Calculated minimum direct gap and effective hole mass across crystals of three elements

For 13 crystals of three elements, the table gives the minimum direct gap and effective hole mass that CP2K yields at the rev-vdW-DF2 level. The crystal structures stem from an earlier r2SCAN relaxation.

| crystal | minimum direct gap (eV) | hole mass (mₑ) |
|---|---|---|
| Li5Cl2F3 (R-3m) | 4.6 | 0.86 |
| Na2MoO4 (spinel) | 4.5 | 6.03 |
| Hf3N2O3 (Cmcm) | 3.6 | 1.01 |
| YNbO4 (P2_1) | 2.9 | 1.75 |
| Hf3Si3N8 (R3) | 2.8 | 1.82 |
| Na3BN2 (P2_1/c) | 1.8 | 3.14 |
| HfSi3O8 (P2/m) | 1.8 | 1.62 |
| BaSnS2 (P2_1/c) | 1.8 | 0.48 |
| Sc2H2C (I-4m2) | 1.5 | 0.61 |
| Lu2H2C (I-4m2) | 1.4 | 0.52 |
| Y2H2C (I-4m2) | 1.3 | 0.45 |
| Sc3InN4 (C2/c) | 1.1 | 0.57 |
| Ta3NbN4 (C2) | 0.8 | 0.18 |

A larger effective hole mass tends to go with a larger minimum direct gap in this set. An exception is Na3BN2, whose effective hole mass of 3.14 mₑ is larger than that of Li5Cl2F3 (0.86 mₑ), while its minimum direct gap, 1.8 eV, is smaller than that of Li5Cl2F3, 4.6 eV.